## Calculated bulk modulus and volume per atom of crystals of space group Immm

For 10 crystals of space group Immm, the bulk modulus and volume per atom were calculated with PET-MAD-S 1.6 in UPET, and the results are collected in the table.

```
crystal  bulk modulus (GPa)  volume per atom (Å³)
Ti2NbN3              265.21                  9.93
Sc2AlN3              211.28                 10.35
Sc2GaN3              208.09                 10.76
Sc2InN3              194.50                 11.77
Hf4WC5               245.90                 11.92
YSc2N3               172.08                 12.47
W3MoSi8              200.39                 13.31
Cd2HgF6              108.78                 13.40
GaSb                  58.57                 23.32
Sn3Se2S               51.26                 26.53
```

The volume per atom and the bulk modulus broadly move in opposite directions: where the volume per atom is larger, the bulk modulus is mostly lower. The trend does not hold everywhere. Compared with Sc2GaN3, Hf4WC5 has a larger volume per atom (11.92 Å³ against 10.76 Å³), but its bulk modulus is higher (245.90 GPa against 208.09 GPa). The highest bulk modulus in the table belongs to Ti2NbN3 (265.21 GPa), the lowest to Sn3Se2S (51.26 GPa). Of the crystals listed, 5 contain nitrogen. Their mean bulk modulus is 210.23 GPa, while that of the others is 132.98 GPa. A steady fall in bulk modulus is seen in Sc2AlN3 211.28 GPa, Sc2GaN3 208.09 GPa, Sc2InN3 194.50 GPa, where one element moves down its group and the rest stays unchanged.